## Results for gallium-doped crystals: maximum atomic spin moment and change in volume per atom

The table lists 14 gallium-doped crystals with their maximum atomic spin moment and change in volume per atom. All values were calculated with PBE in VASP.

| crystal | crystal structure | defect | max. spin moment of an atom (μB) | change in volume (%) |
|---|---|---|---|---|
| HfSiO4 | F-43m | Ga-doped, cell of 24 atoms | 0.1 | 4.3 |
| HfMnBe24 | C2/m | Ga-doped, cell of 26 atoms | 2.5 | 3.6 |
| Co3S4 | Fd-3m | Ga-doped, cell of 28 atoms | 0.7 | 3.4 |
| Si3Ge2SnN8 | C2 | Ga-doped, cell of 28 atoms | 0.2 | 2.3 |
| CaMnSi | P4/nmm | Ga-doped, cell of 24 atoms | 2.3 | 0.9 |
| Ge3N4 | I-43d | Ga-doped, cell of 28 atoms | 0.1 | 0.9 |
| MnS | R-3m | Ga-doped, cell of 28 atoms | 4.1 | 0.4 |
| NiWO4 | P2/c | Ga-doped, cell of 24 atoms | 1.4 | 0.3 |
| FeCoNi | I4mm | Ga-doped, cell of 27 atoms | 2.6 | 0.3 |
| FePd3 | Cu3Au type | Ga-doped, cell of 32 atoms | 3.3 | 0.2 |
| MgNi2O4 | I4_1/a | Ga-doped, cell of 28 atoms | 0.9 | -0.2 |
| CaSnF6 | R-3 | Ga-doped, cell of 32 atoms | 0.1 | -0.5 |
| TiVO4 | Cmmm | Ga-doped, cell of 24 atoms | 0.8 | -0.7 |
| MgSn2O3 | P2_1/m | Ga-doped, cell of 24 atoms | 0.3 | -1.7 |

The change in volume per atom is largest for Ga-doped HfSiO4 (4.3 %) and smallest for Ga-doped MgSn2O3 (-1.7 %). The change in volume per atom does not follow the maximum atomic spin moment in any clear way here. The 3 crystals that contain silicon have a mean change in volume per atom of 2.5 %. The others have a mean of 0.5 %.